We calculate bulk modulus and band gap for 10 crystals of space group Pm with PBEsol, running the unnamed code, and list the results below. The mean atomic mass is not a calculated result. It follows directly from the formula.

| crystal | bulk modulus (GPa) | mean atomic mass (u) | band gap (eV) |
|---|---|---|---|
| ScBr2Cl | 9 | 60.1 | 2.280 |
| Li2YSbTe3Se | 35 | 85.8 | 0.893 |
| Al3In5Sb6P2 | 49 | 90.5 | 0.000 |
| Al2Ga4SbP5 | 77 | 50.8 | 0.520 |
| Si7Sn | 83 | 39.4 | 0.000 |
| Al2Ga4P3N3 | 114 | 39.0 | 0.000 |
| Ge3Sn3N8 | 120 | 49.0 | 0.701 |
| Ni3PtSi4 | 188 | 60.4 | 0.000 |
| Si5SnC6 | 203 | 27.6 | 0.817 |
| HfSi7C8 | 206 | 29.4 | 1.690 |

We see a general tendency for a higher mean atomic mass to go with a lower bulk modulus. Not every pair follows the pattern. For Ni3PtSi4 and Si7Sn, the mean atomic masses are 60.4 u and 39.4 u, so Ni3PtSi4 has the higher mean atomic mass, yet the bulk moduli are 188 GPa and 83 GPa, and the bulk modulus of Ni3PtSi4 is the higher one.

Likewise, the comparison of Al3In5Sb6P2 with ScBr2Cl runs against the tendency. Al3In5Sb6P2 has the higher mean atomic mass, 90.5 u compared with 60.1 u, but its bulk modulus of 49 GPa is higher than the 9 GPa we compute for ScBr2Cl. For the 4 entries that contain silicon, the mean bulk modulus comes to 170 GPa. The other entries give 67 GPa.